## Results on maximum atomic spin moment and maximum gap near the Fermi level for point defects in crystals that contain titanium

The table below lists the maximum atomic spin moment and maximum gap near the Fermi level of 7 point defects in crystals that contain titanium, as calculated with LDA in CP2K 2026.2. Prior to these calculations, the crystal structures had been relaxed with PBE.

```
crystal	crystal structure	defect	max. spin moment of an atom (μB)	max. gap near the Fermi level (eV)
MgTi2MnO6	R3	Ti-on-Mn antisite, cell of 40 atoms	4.58	0.857
TiGeO4	Cmmm	Ge vacancy, cell of 23 atoms	1.04	1.351
TiSn3O8	C222	F interstitial, cell of 37 atoms	0.66	1.500
TiZnO3	R-3	Bi-doped, cell of 40 atoms	0.19	1.567
Ti4Bi2O11	C2/m	Si-doped, cell of 34 atoms	0.71	1.708
TiO2	Pnnm	O vacancy, +1.5% biaxial strain in the (100) plane, cell of 47 atoms	0.00	1.957
Mg2TiGeO6	R3	Mg-on-Ti antisite, cell of 40 atoms	0.23	3.104
```

Of the crystals in the table, the Mg-on-Ti antisite in Mg2TiGeO6 has the largest maximum gap near the Fermi level, at 3.104 eV, and the Ti-on-Mn antisite in MgTi2MnO6 the smallest, at 0.857 eV. A larger maximum gap near the Fermi level is, for the most part, accompanied by a smaller maximum atomic spin moment. This does not hold for Si-doped Ti4Bi2O11 and the F interstitial in TiSn3O8. The maximum gap near the Fermi level is 1.708 eV for Si-doped Ti4Bi2O11 and 1.500 eV for the F interstitial in TiSn3O8, while the maximum atomic spin moment is 0.71 μB and 0.66 μB, so the maximum atomic spin moment of Si-doped Ti4Bi2O11 is larger.